# Worked example with films with (10-10) faces and their electron affinity and minimum direct gap

We calculated the electron affinity and minimum direct gap for 7 films with (10-10) faces and collected the results in the table below. The method was WC, and the program was GPAW. We did not relax the structures in this step. They had already been relaxed with PBE.

<table>
<tr><th>crystal</th><th>crystal structure</th><th>film</th><th>electron affinity (eV)</th><th>minimum direct gap (eV)</th></tr>
<tr><td>CdSe(10-10)</td><td>wurtzite</td><td>7.6 Å</td><td>4.438</td><td>1.348</td></tr>
<tr><td>Al6As5P(10-10)</td><td>P31m</td><td>6.0 Å</td><td>4.387</td><td>1.335</td></tr>
<tr><td>ZnS(10-10)</td><td>wurtzite</td><td>16.7 Å</td><td>4.053</td><td>2.041</td></tr>
<tr><td>CdTe(10-10)</td><td>P3_221</td><td>13.3 Å</td><td>3.608</td><td>1.081</td></tr>
<tr><td>ZnTe(10-10)</td><td>wurtzite</td><td>3.8 Å</td><td>3.176</td><td>2.270</td></tr>
<tr><td>SiO2(10-10)</td><td>R32</td><td>4.6 Å</td><td>2.933</td><td>3.978</td></tr>
<tr><td>Na3Sb(10-10)</td><td>P6_3/mmc</td><td>4.6 Å</td><td>2.354</td><td>0.403</td></tr>
</table>

In this set of crystals, the minimum direct gap told us little about the electron affinity. We saw no clear pattern between them.